### The work function and surface energy of films that contain copper from calculation

This table holds calculated work function and surface energy for 7 films that contain copper. The calculations used PBE and were run in VASP.

```
crystal,crystal structure,film,work function (eV),surface energy (J/m²)
TiCu(101),P4/nmm,11.1 Å,4.306,2.124
NiCu2(110),C2/m,4.9 Å,4.557,1.797
TiCoCu2(110),Pmmm,4.3 Å,4.460,1.645
CoCu(100),C2/m,16.5 Å,4.822,1.517
AlCu5(100),C2/m,6.3 Å,4.767,1.327
Al6CuPt2(100),I4/mmm,6.2 Å,4.494,1.320
CuSe2(100),Pnnm,10.1 Å,5.006,0.367
```

Crystals with a larger work function mostly have a lower surface energy. CoCu(100) does not follow this: its work function is larger than that of Al6CuPt2(100) (4.822 eV against 4.494 eV), yet its surface energy is higher (1.517 J/m² against 1.320 J/m²). Of the crystals in the table, TiCu(101) has the highest surface energy, at 2.124 J/m², and CuSe2(100) has the lowest surface energy, at 0.367 J/m².